The minimum direct gaps were calculated for 8 crystals that contain tellurium. The method is optB88-vdW. The program is CP2K. The structures come from an earlier relaxation with rev-vdW-DF2. Note on the mean atomic mass: it is taken from the formula. It was not calculated.

```
crystal,structure,minimum direct gap (eV),mean atomic mass (u)
SnBiSbTe4,R3m,0.3,137
AlInTeSe,P3m1,0.4,87
GeBi4Te7,P-3m1,0.4,150
WMo3Te5Se3,P3m1,0.8,112
WMoTe4,Pmma,0.8,132
Mo2Te3S,Pmc2_1,0.9,101
WTe2,P6_3/mmc,1.0,146
Sc4GeTe7,P-3m1,1.0,95
```

The 3 crystals that contain tungsten have a mean minimum direct gap of 0.9 eV. The others have a mean of 0.6 eV. In this table, the minimum direct gap does not follow the mean atomic mass in any clear way.